### Table of band gaps for crystals of space group I4/m

This table holds the band gaps of 10 crystals of space group I4/m. The numbers come from LDA (VWN) calculations run in FLEUR. Before these calculations, the structures were relaxed with a different method, PBEsol. Note the difference: the mean atomic mass is not computed. It is fixed by the formula.

| crystal | band gap (eV) | mean atomic mass (u) |
|---|---|---|
| Ca2ZnMoO6 | 2.168 | 33.75 |
| Ca2TaGaO6 | 4.294 | 42.68 |
| Sr2ZnMoO6 | 2.201 | 43.26 |
| Sr2ZrSnO6 | 4.036 | 48.12 |
| Sr2NbBiO6 | 2.133 | 57.31 |
| Sr2SnPbO6 | 0.904 | 59.71 |
| Ba2NbBiO6 | 2.204 | 67.25 |
| NiIr4Si10 | 0.000 | 73.89 |
| In2Te5 | 0.738 | 123.95 |
| Tl2Te5 | 0.000 | 149.54 |

Crystals with a larger band gap tend to have a lower mean atomic mass. The trend is not strict. For Sr2ZrSnO6 the band gap is 4.036 eV, for Ca2ZnMoO6 it is 2.168 eV. So Sr2ZrSnO6 has the larger band gap. But the mean atomic mass of Sr2ZrSnO6 (48.12 u) is higher than that of Ca2ZnMoO6 (33.75 u). Likewise, Ba2NbBiO6 does not follow the trend when set against Sr2NbBiO6. Its band gap is larger (2.204 eV versus 2.133 eV). But its mean atomic mass is higher (67.25 u versus 57.31 u).